Calculations were carried out with Quantum ESPRESSO at the PBEsol level for 14 crystals of two elements. The density of states near the Fermi level, bulk modulus and volume per atom obtained are listed below.

| crystal | structure | DOS within 0.2 eV of the Fermi level (states/eV per atom) | bulk modulus (GPa) | volume per atom (Å³) |
|---|---|---|---|---|
| CuRu2 | CdI2 type | 1.10 | 255.75 | 12.95 |
| Cu3Ir | P6_3/mmc | 0.94 | 215.57 | 12.08 |
| VCr | CsCl type | 0.92 | 238.34 | 11.91 |
| AgMo3 | Pm-3n | 0.78 | 247.28 | 15.46 |
| CoN | zinc blende | 0.71 | 279.18 | 9.22 |
| YIr | CsCl type | 0.50 | 143.65 | 19.38 |
| LiMg | WC type | 0.49 | 25.47 | 20.94 |
| BaPb | Cmcm | 0.42 | 28.28 | 39.96 |
| BePd | CsCl type | 0.40 | 193.32 | 10.97 |
| NbO | Pm-3m | 0.37 | 265.40 | 12.27 |
| YAl | CsCl type | 0.35 | 67.31 | 22.64 |
| AlAu3 | Cu3Au type | 0.32 | 161.75 | 16.45 |
| LiIn | CsCl type | 0.30 | 37.60 | 18.56 |
| SrSi2 | I4_1/amd | 0.27 | 59.27 | 22.01 |

Among the crystals listed, the bulk modulus is highest for CoN, at 279.18 GPa, and lowest for LiMg, at 25.47 GPa. Where the volume per atom is larger, the bulk modulus is mostly lower. Not every pair fits. For CuRu2 the volume per atom is 12.95 Å³ and the bulk modulus is 255.75 GPa. For BePd they are 10.97 Å³ and 193.32 GPa. The bulk modulus of CuRu2 is higher, although its volume per atom is larger.